Crystals of three elements compared by volume per atom, elastic constant C33, elastic constant C44 and density of states near the Fermi level

Below are 9 crystals of three elements. For each, the table gives volume per atom, elastic constant C33, elastic constant C44 and density of states near the Fermi level, calculated with r2SCAN in the unnamed code.

| crystal | volume per atom (Å³) | C33 (GPa) | C44 (GPa) | DOS within 0.2 eV of the Fermi level (states/eV per atom) |
|---|---|---|---|---|
| LiAlSi (P4/nmm) | 17.77 | 87.82 | 22.33 | 0.09 |
| In4CoPd (P4/mmm) | 20.54 | 137.74 | 33.29 | 0.58 |
| LaPtSb (P-6m2) | 25.61 | 117.67 | 35.08 | 0.37 |
| Ti3Co4Cu (R-3m) | 12.16 | 325.67 | 41.58 | 0.73 |
| TiAlMo2 (P4/mmm) | 15.73 | 341.81 | 61.63 | 0.59 |
| Nb2CuRu (P4/mmm) | 15.45 | 226.11 | 65.32 | 0.75 |
| AlCd2Cu5 (I4/mmm) | 13.89 | 144.16 | 81.62 | 0.23 |
| TiAlIr2 (P4/mmm) | 14.27 | 375.97 | 111.98 | 0.35 |
| TiAgIr2 (P4/mmm) | 14.88 | 335.97 | 144.26 | 0.78 |

At the top of the range is TiAlIr2, with the highest elastic constant C33: 375.97 GPa. At the bottom is LiAlSi, with 87.82 GPa. Crystals with a higher elastic constant C44 mostly have a higher elastic constant C33 as well. The trend is not strict. AlCd2Cu5 goes against this. Its elastic constant C44 is higher than that of Ti3Co4Cu, 81.62 GPa against 41.58 GPa. Yet its elastic constant C33 is lower: 144.16 GPa against 325.67 GPa.